**Crystals of space group F-43m: effective electron mass and band gap**

This table covers 7 crystals of space group F-43m. Its columns give the effective electron mass and band gap. The numbers come from SCAN calculations run in VASP 6.6.1. All structures had been relaxed in advance. That relaxation used PBEsol, a different method.

| crystal | electron mass (mₑ) | band gap (eV) |
|---|---|---|
| TiSiO4 | 3.917 | 4.614 |
| SnSiO4 | 0.496 | 3.618 |
| HfTiSnPbO6 | 0.268 | 2.451 |
| Hf5SiN8 | 0.304 | 1.397 |
| CsRbTeI6 | 0.249 | 1.377 |
| Zr5SiN8 | 0.302 | 1.059 |
| CaAlPbBiO6 | 0.238 | 0.782 |

The band gap and the effective electron mass tend to move together. Where the band gap is larger, the effective electron mass is usually larger too. A few crystals may not follow this. Take HfTiSnPbO6 and Hf5SiN8 as a counterexample. Their band gap values are 2.451 eV and 1.397 eV. Their effective electron mass values are 0.268 mₑ and 0.304 mₑ. So HfTiSnPbO6 has the larger band gap, but its effective electron mass is smaller. Let us start with the band gap. TiSiO4 has the largest band gap in the table, at 4.614 eV. CaAlPbBiO6 has the smallest, at 0.782 eV. The table contains 4 crystals that contain oxygen. For these, the mean band gap comes to 2.866 eV. For all others it comes to 1.278 eV.